Calculated gap between filled and empty levels and maximum atomic spin moment of point defects in crystals that contain nitrogen

Here we present gap between filled and empty levels and maximum atomic spin moment for 12 point defects in crystals that contain nitrogen, all calculated with HSE06@PBE in GPAW 26.7.0. All structures had been relaxed with PBEsol before these calculations.

| crystal | crystal structure | defect | gap between filled and empty levels (eV) | max. spin moment of an atom (μB) |
|---|---|---|---|---|
| Ge2SiN4 | Pm | N vacancy (site 2 of 8), cell of 41 atoms | 1.313 | 0.2 |
| AlGaIn2N4 | Pc | In vacancy (site 2 of 2), cell of 31 atoms | 1.411 | 0.2 |
| ZrHfN2F2 | P-4m2 | Hf vacancy, cell of 23 atoms | 0.617 | 0.2 |
| SiGeN2O | Cc | H-doped, cell of 30 atoms | 1.423 | 0.2 |
| Si3N4 | P6_3/m | far pair of C dopants, cell of 28 atoms | 1.687 | 0.2 |
| BN | Cmc2_1 | O-doped, +1.6% biaxial strain in the (11-20) plane, cell of 32 atoms | 1.398 | 0.2 |
| CaCN2 | R-3m | C vacancy, −0.5% biaxial strain in the (0001) plane, cell of 31 atoms | 2.421 | 0.3 |
| Al3GaB2N6 | Cm | Pb-doped, cell of 36 atoms | 1.034 | 0.1 |
| GaAlN2 | P3m1 | Ga interstitial, cell of 37 atoms | 0.972 | 0.1 |
| Ge2N2O | Cmc2_1 | N vacancy, cell of 29 atoms | 0.891 | 0.1 |
| GaNO4 | I-4 | Ge-doped, cell of 24 atoms | 2.900 | 0.2 |
| Si3Ge3N8 | P-6 | 12.5% C | 1.481 | 0.2 |

The gap between filled and empty levels is largest for Ge-doped GaNO4 (2.900 eV) and smallest for the Hf vacancy in ZrHfN2F2 (0.617 eV). The maximum atomic spin moment and the gap between filled and empty levels broadly rise together: where the maximum atomic spin moment is larger, the gap between filled and empty levels is mostly larger. An exception appears for the Hf vacancy in ZrHfN2F2 and Pb-doped Al3GaB2N6, where the Hf vacancy in ZrHfN2F2 has the larger maximum atomic spin moment (0.2 μB against 0.1 μB) but a smaller gap between filled and empty levels (0.617 eV against 1.034 eV).